**Calculated net spin moment per atom, ionisation energy and electron affinity of single layers**

This table holds calculated net spin moment per atom, ionisation energy and electron affinity for 10 single layers. The method was HSE06, run in VASP. The structures used here come from an earlier relaxation with PBEsol.

```
crystal    net moment per atom (μB)  ionisation energy (eV)  electron affinity (eV)
NiCl2O8                        0.18                     9.9                     4.4
CrFeBr6                        0.25                     7.5                     5.1
Na2ReI6                        0.33                     7.0                     4.6
CdNi2Br6                       0.44                     7.4                     3.9
CdNi2Cl6                       0.44                     8.2                     3.9
CrSnTe3                        0.60                     5.1                     4.2
NiI2                           0.67                     6.2                     3.9
MnBiSbTe4                      0.71                     4.9                     3.8
CrIO                           1.00                     5.7                     3.8
MnCl2                          1.67                     7.6                     3.1
```

In electron affinity, CrFeBr6 leads the table with 5.1 eV. MnCl2 comes last with 3.1 eV. Where the net spin moment per atom is larger, the electron affinity is mostly smaller. CrSnTe3 is an exception. Its net spin moment per atom is larger than that of CdNi2Br6, 0.60 μB against 0.44 μB. Yet its electron affinity is larger, 4.2 eV against 3.9 eV.